Effective hole mass, formation energy, band gap and effective electron mass in a set of crystals of 5 elements

SIESTA was used with PBE for all entries. The table holds effective hole mass, formation energy, band gap and effective electron mass. It covers 9 crystals of 5 elements.

| crystal | hole mass (mₑ) | formation energy (eV/atom) | band gap (eV) | electron mass (mₑ) |
|---|---|---|---|---|
| Al4In4SbAs3P4 (R3m) | 0.167 | -0.3471 | 0.76 | 0.1 |
| Al3Ga2In3As6P2 (Pm) | 0.127 | -0.3741 | 0.59 | 0.1 |
| Mg5ZnHg2Se4S4 (P1) | 0.433 | -1.0009 | 1.50 | 0.2 |
| Cs2AlInBr4Cl2 (I4/mmm) | 0.800 | -1.7473 | 2.13 | 0.4 |
| SrZrSnPbO6 (P4/mmm) | 1.520 | -2.4119 | 1.31 | 0.4 |
| SrLaTlWO6 (F-43m) | 0.991 | -2.4767 | 2.19 | 0.6 |
| Mg5ZnAl3GaO12 (Cm) | 4.828 | -2.4991 | 2.86 | 0.3 |
| SrCaZrSnO6 (P4/mmm) | 1.473 | -2.7746 | 1.39 | 0.3 |
| SrCaHfGeO6 (F-43m) | 1.191 | -2.8240 | 4.01 | 0.4 |

Compare the band gap with the formation energy. Crystals with a larger band gap mostly have a lower formation energy. This is a tendency, not a rule. Not every pair fits. Mg5ZnHg2Se4S4 has the larger band gap, 1.50 eV compared with 1.31 eV for SrZrSnPbO6. Its formation energy, -1.0009 eV/atom, is higher than the -2.4119 eV/atom of SrZrSnPbO6. Cs2AlInBr4Cl2 and SrCaZrSnO6 break the tendency too. Cs2AlInBr4Cl2 has the larger band gap, with 2.13 eV against 1.39 eV. Yet its formation energy is higher. It is -1.7473 eV/atom, against -2.7746 eV/atom for SrCaZrSnO6. 5 of the crystals contain oxygen. Their mean band gap is 2.35 eV. For the others it is 1.24 eV. PBE tends to underestimate band gaps. Measured values are usually larger.